### Point defects in crystals that contain oxygen: defect formation energy and maximum shift of a host atom

We calculate the defect formation energy and maximum shift of a host atom of 17 point defects in crystals that contain oxygen with SevenNet-l3i5, using SevenNet, and collect the results in the table below.

| crystal | crystal structure | defect | defect formation energy (eV) | max. shift of a host atom (Å) |
|---|---|---|---|---|
| SrCaTi2O6 | I-42m | Ti-on-Ca antisite, cell of 40 atoms | 2.574 | 0.561 |
| Al2GaInO6 | R3 | In vacancy, cell of 39 atoms | 7.209 | 0.211 |
| In2SiGeO7 | Cm | Li interstitial, cell of 34 atoms | -1.231 | 0.398 |
| CdO | wurtzite | O interstitial, −1% biaxial strain in the (0001) plane, cell of 37 atoms | 3.462 | 0.869 |
| Si2GeO6 | C2 | Si-on-Ge antisite, cell of 36 atoms | -3.578 | 0.152 |
| CaHf2PbO6 | Imm2 | Ca-on-Pb antisite, cell of 40 atoms | -4.051 | 0.181 |
| ZrTi3O8 | Cmmm | Zr-on-Ti antisite (site 1 of 2), cell of 24 atoms | -0.639 | 0.138 |
| KNbO3 | Amm2 | O vacancy (6-fold site), cell of 29 atoms | 4.707 | 0.379 |
| Mg2BiO4 | spinel | Bi-on-Mg antisite, cell of 28 atoms | 3.258 | 0.163 |
| Y2ScAlO6 | R3 | Sc-on-Y antisite (site 2 of 2), cell of 40 atoms | 0.402 | 0.160 |
| NaRhO2 | R-3m | Rh-on-Na antisite, −3% biaxial strain in the (0001) plane, cell of 28 atoms | 4.374 | 0.142 |
| Ba2LaNbO6 | I4/m | La vacancy, cell of 39 atoms | 11.033 | 0.604 |
| ZrO2 | I4_1/amd | Zr vacancy, cell of 29 atoms | 6.628 | 0.332 |
| ZrHf2TiO8 | Cm | Ti-on-Hf antisite (site 1 of 2), cell of 36 atoms | 1.608 | 0.124 |
| LiSiBO4 | I-4 | B-on-Si antisite, cell of 35 atoms | 3.470 | 0.151 |
| MgAlGaO4 | R3m | Li interstitial, cell of 29 atoms | 1.085 | 0.159 |
| CaCu2O3 | Pmmn | Cu vacancy, cell of 23 atoms | 1.061 | 0.708 |

Knowing the defect formation energy of a crystal here says little about its maximum shift of a host atom. The O interstitial in CdO and the B-on-Si antisite in LiSiBO4 have nearly the same defect formation energy (3.462 eV and 3.470 eV), but their maximum shift of a host atom differs clearly (0.869 Å against 0.151 Å). The defect formation energy ranges from -4.051 eV for the Ca-on-Pb antisite in CaHf2PbO6 to 11.033 eV for the La vacancy in Ba2LaNbO6. Crystals that contain silicon, 3 in number, reach a mean defect formation energy of -0.446 eV, while the others reach 3.051 eV.

All defects are neutral, and their energies refer to atoms exchanged with the pure elements.